We calculated the net spin moment per atom and maximum atomic orbital moment of 7 crystals of three elements using PBEsol+SOC as implemented in VASP 6.6.1. The table below collects the values. The calculations started from structures that had already been relaxed with PBEsol.

<table>
<tr><th>crystal</th><th>structure</th><th>net moment per atom (μB)</th><th>max. orbital moment of an atom (μB)</th></tr>
<tr><td>Gd2SbO2</td><td>I4/mmm</td><td>2.773</td><td>0.026</td></tr>
<tr><td>BaMn2Sn2</td><td>I4/mmm</td><td>0.000</td><td>0.029</td></tr>
<tr><td>CsFeSb</td><td>P4/nmm</td><td>0.000</td><td>0.107</td></tr>
<tr><td>BiFeO3</td><td>R3c</td><td>0.634</td><td>0.056</td></tr>
<tr><td>Co2AuSn</td><td>P4/mmm</td><td>0.301</td><td>0.026</td></tr>
<tr><td>Mn2PdPt</td><td>Pmmm</td><td>2.175</td><td>0.067</td></tr>
<tr><td>In2Fe4Co</td><td>R-3m</td><td>1.436</td><td>0.059</td></tr>
</table>

There was no obvious pattern connecting the net spin moment per atom to the maximum atomic orbital moment in this set.